Crystals with the Heusler structure: lattice parameter a, density, longitudinal speed of sound and Fermi velocity

This table covers 9 crystals with the Heusler structure. Its columns give the lattice parameter a, density, longitudinal speed of sound and Fermi velocity, computed with r2SCAN using GPAW 26.7.0.

\begin{tabular}{lrrrr}
\hline
crystal & a (Å) & density (g/cm³) & longitudinal speed of sound (km/s) & mean Fermi velocity (×10⁵ m/s) \\
\hline
LiCrRu2 & 5.801 & 8.9 & 6.14 & 3.706 \\
LiGa2Co & 5.824 & 6.9 & 5.41 & 5.868 \\
LiGa2Ni & 5.848 & 6.8 & 5.22 & 10.406 \\
ZrAlCu2 & 6.209 & 6.8 & 5.58 & 7.590 \\
LiIn2Rh & 6.473 & 8.3 & 4.33 & 9.472 \\
LiSc2Rh & 6.557 & 4.7 & 5.21 & 4.110 \\
Ca2LiGa & 7.492 & 2.5 & 5.01 & 3.561 \\
Ca2LiTl & 7.688 & 4.3 & 3.72 & 3.725 \\
Ca2LiIn & 7.716 & 2.9 & 4.49 & 3.755 \\
\hline
\end{tabular}

The longitudinal speed of sound and the lattice parameter a tend to go opposite ways. A higher longitudinal speed of sound usually comes with a smaller lattice parameter a. There can be exceptions. Not every pair follows this. For Ca2LiGa, the longitudinal speed of sound is 5.01 km/s, above the 4.33 km/s of LiIn2Rh. But the lattice parameter a of Ca2LiGa is 7.492 Å, which is larger than the 6.473 Å of LiIn2Rh. Look at the 3 crystals that contain calcium. On average their longitudinal speed of sound is 4.41 km/s. For the rest it is 5.31 km/s. Go down a group with one element: Ca2LiGa 5.01 km/s, Ca2LiIn 4.49 km/s, Ca2LiTl 3.72 km/s. The longitudinal speed of sound falls steadily along the way.